The table lists surface energy, band gap, mean nearest-neighbour distance and electron affinity for 10 films that contain sulfur. All values were calculated with PBE in the unnamed plane-wave code.

| crystal | crystal structure | film | surface energy (J/m²) | band gap (eV) | mean nearest-neighbour distance (Å) | electron affinity (eV) |
|---|---|---|---|---|---|---|
| Li3PSe2S2(100) | P-42_1m | 9.2 Å | 0.210 | 2.049 | 2.2591 | 3.89 |
| Zn3CdS4(11-20) | P3m1 | 5.9 Å | 0.371 | 2.346 | 2.3229 | 3.80 |
| CdSO4(100) | Pmn2_1 | 6.6 Å | 0.308 | 2.907 | 1.6172 | 4.71 |
| ZnCd3Se2S2(010) | Cm | 4.2 Å | 0.230 | 2.085 | 2.4160 | 3.81 |
| LiCuS(11-20) | P6_3/mmc | 5.8 Å | 0.507 | 1.947 | 2.2626 | 3.36 |
| Nb2S5(100) | C2 | 11.7 Å | 0.135 | 0.707 | 2.2800 | 5.59 |
| PbS(001) | rock salt | 15.1 Å | 0.194 | 0.871 | 2.8596 | 3.53 |
| ZrSO(100) | P4/nmm | 14.4 Å | 0.713 | 1.288 | 2.3279 | 4.60 |
| Al2CS(11-20) | R3m | 6.9 Å | 1.168 | 1.127 | 2.0030 | 3.71 |
| NaBiS2(11-20) | R-3m | 4.1 Å | 0.242 | 2.291 | 2.5905 | 2.66 |

Surface energy and band gap do not follow each other in any clear way in this set. At the top of the range is CdSO4(100), with the largest band gap: 2.907 eV. At the bottom is Nb2S5(100), with 0.707 eV. The 3 crystals that contain cadmium have a mean band gap of 2.446 eV. The others average 1.469 eV.